This data set lists the minimum direct gap, ionisation energy and electron affinity of 7 films with (110) faces, all calculated with PBEsol in VASP 6.6.1.

| crystal | crystal structure | film | minimum direct gap (eV) | ionisation energy (eV) | electron affinity (eV) |
|---|---|---|---|---|---|
| Si3Ge(110) | Cmcm | 19.0 Å, H-capped | 0.72 | 4.569 | 3.945 |
| LiInSe2(110) | I-42d | 6.3 Å | 1.82 | 5.754 | 3.934 |
| Pb2TeSe(110) | Pmc2_1 | 12.7 Å | 0.61 | 4.534 | 3.925 |
| SiGe(110) | zinc blende | 17.7 Å, H-capped | 0.73 | 4.373 | 3.642 |
| SiC(110) | zinc blende | 7.7 Å, H-capped | 2.07 | 5.108 | 3.179 |
| YbH2(110) | Pnma | 4.4 Å | 2.95 | 4.373 | 1.456 |
| Rb2Na3I5(110) | – | 11 Å, Rb at the surface | 3.22 | 4.420 | 1.196 |

Of all crystals in the table, Rb2Na3I5(110) has the largest minimum direct gap (3.22 eV) and Pb2TeSe(110) the smallest (0.61 eV). Crystals with a larger electron affinity mostly have a smaller minimum direct gap, though not in every case. Not every pair follows the trend. Si3Ge(110), whose electron affinity is larger than that of Pb2TeSe(110) (3.945 eV versus 3.925 eV), has a minimum direct gap of 0.72 eV, which is larger than the 0.61 eV found for Pb2TeSe(110). LiInSe2(110) and Pb2TeSe(110) have nearly the same electron affinity (3.934 eV and 3.925 eV), but clearly different values of the minimum direct gap: 1.82 eV and 0.61 eV. If the table is split into the 3 crystals that contain silicon and the rest, the mean minimum direct gap is 1.17 eV for the first group and 2.15 eV for the second.